We calculate the transverse speed of sound, lattice parameter b and longitudinal speed of sound of 10 crystals of space group P1 that contain sulfur with PET-OMat-S+D3(BJ), using UPET 0.3.1, and collect the results below.

| crystal | transverse speed of sound (km/s) | b (Å) | longitudinal speed of sound (km/s) |
|---|---|---|---|
| ZnCd8Hg3Se10S2 | 1.6 | 8.56 | 3.415 |
| ZnCd4HgSe5S | 1.6 | 8.50 | 3.531 |
| Zn3Cd8HgSe10S2 | 1.7 | 8.41 | 3.670 |
| InCuTeS | 1.9 | 7.15 | 3.868 |
| In4Cu4Te3SeS4 | 1.9 | 7.09 | 3.931 |
| Mg5ZnHg2Se4S4 | 1.9 | 8.20 | 4.174 |
| In4Cu4TeSe3S4 | 2.0 | 6.96 | 4.046 |
| Mg3Zn3Hg2Se4S4 | 2.0 | 8.12 | 4.139 |
| MgZn2HgSe2S2 | 2.0 | 8.07 | 4.110 |
| GaIn3S6 | 2.1 | 6.76 | 3.624 |

ZnCd8Hg3Se10S2 tops the table in lattice parameter b with 8.56 Å. GaIn3S6 sits at the bottom with 6.76 Å. Crystals with a higher transverse speed of sound mostly have a smaller lattice parameter b. One exception is Mg3Zn3Hg2Se4S4 compared with In4Cu4Te3SeS4. Its transverse speed of sound is higher (2.0 km/s against 1.9 km/s), while its lattice parameter b is larger (8.12 Å against 7.09 Å). The mean lattice parameter b is 6.99 Å over the 4 crystals that contain indium and 8.31 Å over the others.